Crystals that contain titanium, calculated elastic constant C13 and bulk modulus

The table below lists the elastic constant C13 and bulk modulus of 13 crystals that contain titanium, calculated with PET-OMat-S in UPET 0.3.1.

| crystal | C13 (GPa) | bulk modulus (GPa) |
|---|---|---|
| ScTiInC (P-6m2) | 33 | 96.90 |
| ScTiSi (P4/nmm) | 54 | 96.98 |
| TiAl2Ag (P4/mmm) | 80 | 105.24 |
| Ti6GaSn (P-6m2) | 74 | 113.76 |
| TiCoPd3Si10 (R3m) | 97 | 124.35 |
| TiTaSi2 (P4/mmm) | 41 | 133.43 |
| MgTiCu2O4 (P-6m2) | 102 | 135.01 |
| Ti5Co11 (P4mm) | 149 | 166.06 |
| Ti2RhRu (P4/mmm) | 158 | 190.43 |
| TiTa2CrN4 (P3m1) | 171 | 207.90 |
| TiTa2Co9 (P4/mmm) | 174 | 216.88 |
| TiTaW5Mo (R3m) | 199 | 249.16 |
| ZrTi2N3 (I4/mmm) | 131 | 252.25 |

ZrTi2N3 came out with the highest bulk modulus, 252.25 GPa, while ScTiInC had the lowest bulk modulus, 96.90 GPa. In most cases, the crystals with the higher bulk modulus also showed the higher elastic constant C13. TiTaSi2 and TiAl2Ag went against the tendency. The bulk modulus was higher for TiTaSi2 (133.43 GPa) than for TiAl2Ag (105.24 GPa), while the elastic constant C13 of TiTaSi2 (41 GPa) was lower than that of TiAl2Ag (80 GPa). The bulk modulus hardly separated TiTaW5Mo (249.16 GPa) from ZrTi2N3 (252.25 GPa). The elastic constant C13 did: 199 GPa for TiTaW5Mo, 131 GPa for ZrTi2N3. We split the table into the 4 crystals that contain tantalum and the rest. Their mean bulk moduli were 201.84 GPa and 142.33 GPa.